The table lists volume per atom, formation energy and minimum direct gap for 6 crystals of space group Pmmm, calculated with LDA in GPAW.

| crystal | volume per atom (Å³) | formation energy (eV/atom) | minimum direct gap (eV) |
|---|---|---|---|
| K2PtSeS | 23.648 | -0.9983 | 1.61 |
| K4BrCl3 | 24.845 | -2.0721 | 4.51 |
| Si3SnO8 | 8.789 | -2.6529 | 3.43 |
| Si3GeO8 | 8.139 | -2.7810 | 4.04 |
| BaSrTiSnO6 | 12.565 | -3.0382 | 3.01 |
| TiSi3O8 | 8.397 | -3.0824 | 1.08 |

The volume per atom ranges from 8.139 Å³ for Si3GeO8 to 24.845 Å³ for K4BrCl3. Crystals with a higher formation energy mostly have a larger volume per atom. Compared with K4BrCl3, K2PtSeS has the higher formation energy (-0.9983 eV/atom against -2.0721 eV/atom), yet its volume per atom of 23.648 Å³ is smaller than the 24.845 Å³ of K4BrCl3. Mean volume per atom: 8.442 Å³ for the 3 crystals that contain silicon, 20.353 Å³ for the rest.